For this entry we calculated the density, formation energy and volume per atom of 11 crystals that contain selenium, using PET-MAD-S 1.6 as implemented in UPET 0.3.1. No calculation is needed for the mean atomic mass: it follows from the chemical formula.

\begin{tabular}{lrrrr}
\hline
crystal & density (g/cm³) & formation energy (eV/atom) & mean atomic mass (u) & volume per atom (Å³) \\
\hline
SnBi2Se4 (Cccm) & 6.898 & -0.3463 & 121.8 & 29.32 \\
GeSnTeSe (P4/mmm) & 6.051 & -0.1729 & 99.5 & 27.30 \\
Cd4TeSe2S (Pmm2) & 5.423 & -0.7206 & 95.9 & 29.37 \\
CsTe2Se6 (R-3m) & 4.472 & -0.1046 & 95.8 & 35.56 \\
Cd3Se2S (Immm) & 6.633 & -0.6848 & 87.9 & 22.00 \\
ZnCdSeS (P3m1) & 4.986 & -0.8511 & 72.2 & 24.05 \\
Mg2GaAgSe4 (Pmn2\_1) & 4.383 & -0.9978 & 67.8 & 25.67 \\
Al2TeSe (P4/mmm) & 5.164 & 0.0839 & 65.1 & 20.94 \\
Ge2SeS (P4/mmm) & 5.018 & -0.1422 & 64.1 & 21.20 \\
GaCuSeS (Pmm2) & 5.028 & -0.6430 & 61.1 & 20.17 \\
Be4HgSe4S (Imm2) & 5.184 & -0.7921 & 58.5 & 18.73 \\
\hline
\end{tabular}

The largest volume per atom belongs to CsTe2Se6, with 35.56 Å³, and the smallest volume per atom to Be4HgSe4S, with 18.73 Å³. If you sort by mean atomic mass, you will see the volume per atom climb along with it for most of the crystals, though not for every one. For SnBi2Se4 and CsTe2Se6 the rule breaks down. The mean atomic mass is 121.8 u for SnBi2Se4 and 95.8 u for CsTe2Se6, while the volume per atom is 29.32 Å³ for SnBi2Se4 and 35.56 Å³ for CsTe2Se6, so the volume per atom of SnBi2Se4 is smaller. The mean volume per atom is 28.29 Å³ among the 4 crystals that contain tellurium and 23.02 Å³ among the rest.

Whether all of these crystals can be made is not something these calculations reveal. Some of them exist only on paper.